Calculations with PBE0@PBE in GPAW gave the electron affinity, band gap and ionisation energy of the 7 films with (100) faces listed here. Before these calculations, all structures had been relaxed using r2SCAN.

\begin{tabular}{lrrrrr}
\hline
crystal & crystal structure & film & electron affinity (eV) & band gap (eV) & ionisation energy (eV) \\
\hline
Al2GaInN4(100) & I-4 & 11.3 Å & 3.86 & 2.1 & 5.949 \\
Al2BAsP2(100) & Imm2 & 7.3 Å & 3.97 & 2.4 & 6.381 \\
Ga3As2P(100) & I-4m2 & 8.0 Å & 3.39 & 2.4 & 5.815 \\
BPS4(100) & I-4 & 10.6 Å & 2.63 & 3.9 & 6.500 \\
SrBrF(100) & P4/nmm & 8.3 Å & 1.12 & 6.1 & 7.242 \\
BaClF(100) & P4/nmm & 4.3 Å & 1.08 & 7.5 & 8.588 \\
SiO2(100) & P4\_12\_12 & 5.0 Å & 1.80 & 8.5 & 10.300 \\
\hline
\end{tabular}

The table showed a tendency for crystals of larger band gap to have a smaller electron affinity. An exception was Al2BAsP2(100): its band gap of 2.4 eV was larger than the 2.1 eV of Al2GaInN4(100), yet its electron affinity, 3.97 eV, was larger than that of Al2GaInN4(100), 3.86 eV. Taken separately, the 3 crystals that contain phosphorus averaged 3.33 eV in electron affinity, while the others averaged 1.97 eV. Al2BAsP2(100) showed the largest electron affinity in the table (3.97 eV), while the smallest electron affinity, 1.08 eV, was found for BaClF(100).